# Manganese-doped crystals and their calculated distance to the site's neighbours and change in volume per atom

For 7 manganese-doped crystals, the distance to the site's neighbours and change in volume per atom given below were obtained from SevenNet-0 calculations performed with SevenNet 0.13.0.

```
crystal    crystal structure                                                             defect  mean distance to neighbours (Å)  change in volume (%)
Ge7Sn                  I-42m                                         Mn-doped, cell of 32 atoms                            2.368                  -2.0
FeNi                  P4/mmm                                         Mn-doped, cell of 32 atoms                            2.547                   0.0
ScFeBi2O6                 R3                                         Mn-doped, cell of 40 atoms                            2.078                   0.1
TiCo2            cubic Laves                                         Mn-doped, cell of 24 atoms                            2.327                   0.3
Ni                       fcc                                         Mn-doped, cell of 27 atoms                            2.472                   0.4
Al2O3                   R-3c                                         Mn-doped, cell of 40 atoms                            2.005                   0.9
LiH                   I4/mmm  Mn-doped, −1% biaxial strain in the (001) plane, cell of 54 atoms                            1.916                   1.1
```

For most of the crystals, a larger distance to the site's neighbours goes together with a smaller change in volume per atom. Not all crystals follow this pattern. The distance to the site's neighbours is larger for Mn-doped Ni (2.472 Å) than for Mn-doped ScFeBi2O6 (2.078 Å), whereas the change in volume per atom of Mn-doped Ni (0.4 %) is larger than that of Mn-doped ScFeBi2O6 (0.1 %). The largest distance to the site's neighbours in the table is that of Mn-doped FeNi, at 2.547 Å, whereas Mn-doped LiH, at 1.916 Å, has the smallest.